For 8 point defects in crystals that contain silicon, density of states near the Fermi level and distance to the site's neighbours were calculated with PBEsol in the unnamed code and are given in the table.

```json
[
  {"crystal": "ZrTi3Si8", "crystal structure": "Amm2", "defect": "12.5% Ge", "DOS within 0.4 eV of the Fermi level (states/eV per atom)": 0.3, "mean distance to neighbours (Å)": 2.542},
  {"crystal": "Si3Ge2C", "crystal structure": "Cm", "defect": "25% B", "DOS within 0.4 eV of the Fermi level (states/eV per atom)": 0.1, "mean distance to neighbours (Å)": 2.063},
  {"crystal": "AlCo2Si2", "crystal structure": "P-3m1", "defect": "Fe-doped, cell of 45 atoms", "DOS within 0.4 eV of the Fermi level (states/eV per atom)": 0.4, "mean distance to neighbours (Å)": 2.444},
  {"crystal": "Hf2SiC", "crystal structure": "Pmn2_1", "defect": "Al-doped, cell of 32 atoms", "DOS within 0.4 eV of the Fermi level (states/eV per atom)": 0.4, "mean distance to neighbours (Å)": 2.750},
  {"crystal": "Ti2SiGe", "crystal structure": "C2/m", "defect": "25% In", "DOS within 0.4 eV of the Fermi level (states/eV per atom)": 0.7, "mean distance to neighbours (Å)": 2.847},
  {"crystal": "Co3NiSi8", "crystal structure": "Cmmm", "defect": "6.25% Ge", "DOS within 0.4 eV of the Fermi level (states/eV per atom)": 0.3, "mean distance to neighbours (Å)": 2.343},
  {"crystal": "CoSi2", "crystal structure": "fluorite", "defect": "Fe-doped, cell of 24 atoms", "DOS within 0.4 eV of the Fermi level (states/eV per atom)": 0.4, "mean distance to neighbours (Å)": 2.297},
  {"crystal": "NiSi", "crystal structure": "P2_13", "defect": "25% Sn", "DOS within 0.4 eV of the Fermi level (states/eV per atom)": 0.4, "mean distance to neighbours (Å)": 2.568}
]
```

The largest distance to the site's neighbours was found for Ti2SiGe with 25% In, at 2.847 Å. The smallest distance to the site's neighbours was that of Si3Ge2C with 25% B, at 2.063 Å. Where the density of states near the Fermi level was higher, the distance to the site's neighbours was mostly larger too. Against this tendency, Fe-doped CoSi2 had a higher density of states near the Fermi level than ZrTi3Si8 with 12.5% Ge (0.4 states/eV per atom and 0.3 states/eV per atom) but a smaller distance to the site's neighbours (2.297 Å and 2.542 Å).